### Table of density and mean nearest-neighbour distance for crystals of space group R32 that contain oxygen

This table gives density and mean nearest-neighbour distance for 9 crystals of space group R32 that contain oxygen. The values are not measured. They were calculated with PET-OMat-S, using UPET. The mean atomic mass follows from the chemical formula alone, so it is not a calculated result.

```
crystal	density (g/cm³)	mean atomic mass (u)	mean nearest-neighbour distance (Å)
LiCrC2O6	2.908	18	1.4714
ScInO3	5.460	42	2.1179
BaSc2SnO6	5.252	44	2.0713
SrLa2TiO6	4.774	51	2.1041
BaHfFe2O6	6.970	52	2.0448
LiTa2AgO6	8.082	57	2.0484
Lu2YScO6	7.010	58	2.0926
SrTiBi2O6	6.412	65	2.0756
Ba6Pt5O15	7.979	78	2.1971
```

The highest density in the table belongs to LiTa2AgO6 (8.082 g/cm³), and the lowest to LiCrC2O6 (2.908 g/cm³). In general, the density is higher where the mean atomic mass is higher, although there are exceptions. Compare SrLa2TiO6 and ScInO3. SrLa2TiO6 has the higher mean atomic mass, 51 u against 42 u. Its density, however, is lower: 4.774 g/cm³ against 5.460 g/cm³. The volume per atom explains the result. For SrLa2TiO6 it is 17.72 Å³, and for ScInO3 it is 12.64 Å³. Because density equals mean atomic mass over volume per atom, the larger volume makes SrLa2TiO6 the less dense crystal, although its atoms are heavier.

This type of calculation does not establish that all of these crystals can be made, and some of them have never existed outside calculations.